## Crystals that contain tellurium: net spin moments per atom

We have now calculated the net spin moments per atom for 8 crystals that contain tellurium, using r2SCAN in VASP, and the results are collected in the table. Before these calculations, we relaxed all structures with PBE+D3(BJ). We did not calculate the mean atomic mass. It is simply worked out from the formula.

| crystal | structure | mean atomic mass (u) | net moment per atom (μB) |
|---|---|---|---|
| VWTe2S2 | P3m1 | 92.35 | 0.1 |
| MnBi2Te4 | R-3m | 140.47 | 0.7 |
| TiWTe2S2 | P-6m2 | 91.84 | 0.0 |
| VAlTe4 | P-6m2 | 98.05 | 0.2 |
| CrGeTe3 | R-3 | 101.49 | 0.6 |
| VWTe2SeS | P3m1 | 100.17 | 0.2 |
| ZrVTe2Se2 | Pm | 92.55 | 0.2 |
| ZrHfVTe6 | Cm | 120.70 | 0.2 |

At the top end of the net spin moment per atom column is MnBi2Te4 (0.7 μB), and at the bottom end is TiWTe2S2 (0.0 μB). Where the mean atomic mass is higher, the net spin moment per atom is usually larger too. The trend does not hold for ZrHfVTe6 compared with CrGeTe3. With 120.70 u against 101.49 u, ZrHfVTe6 has the higher mean atomic mass, but its net spin moment per atom of 0.2 μB is smaller than that of CrGeTe3, which is 0.6 μB. The mean net spin moment per atom is 0.1 μB among the 3 crystals that contain sulfur and 0.4 μB among those that don't.